Sheets that contain indium: minimum direct gap, electron affinity and ionisation energy

The table below lists minimum direct gap, electron affinity and ionisation energy for 8 sheets that contain indium, calculated with LDA in VASP. Before these calculations, the structures were relaxed with PBE+D3(BJ), which is not the method used here.

```json
[
  {"crystal": "InBrO", "form": "2 layers", "minimum direct gap (eV)": 2.086, "electron affinity (eV)": 5.292, "ionisation energy (eV)": 7.335},
  {"crystal": "GaInSe2", "form": "4 layers", "minimum direct gap (eV)": 0.610, "electron affinity (eV)": 5.120, "ionisation energy (eV)": 5.683},
  {"crystal": "In2NCl", "form": "2 layers", "minimum direct gap (eV)": 0.963, "electron affinity (eV)": 5.106, "ionisation energy (eV)": 6.068},
  {"crystal": "InS", "form": "turned 180°, S over In", "minimum direct gap (eV)": 1.283, "electron affinity (eV)": 5.060, "ionisation energy (eV)": 6.296},
  {"crystal": "GaInSeS", "form": "single layer", "minimum direct gap (eV)": 1.200, "electron affinity (eV)": 4.841, "ionisation energy (eV)": 6.042},
  {"crystal": "GaInS2", "form": "2 layers", "minimum direct gap (eV)": 1.461, "electron affinity (eV)": 4.732, "ionisation energy (eV)": 6.116},
  {"crystal": "InSe", "form": "single layer", "minimum direct gap (eV)": 1.610, "electron affinity (eV)": 4.696, "ionisation energy (eV)": 6.222},
  {"crystal": "GaInTeSe", "form": "single layer", "minimum direct gap (eV)": 1.179, "electron affinity (eV)": 4.497, "ionisation energy (eV)": 5.676}
]
```

The largest minimum direct gap in the table is that of InBrO, at 2.086 eV, and the smallest is that of GaInSe2, at 0.610 eV. In general, the minimum direct gap is larger where the ionisation energy is higher. An exception is found in GaInSe2 and GaInTeSe: the ionisation energy of GaInSe2 is higher (5.683 eV against 5.676 eV), but its minimum direct gap of 0.610 eV is smaller than the 1.179 eV of GaInTeSe.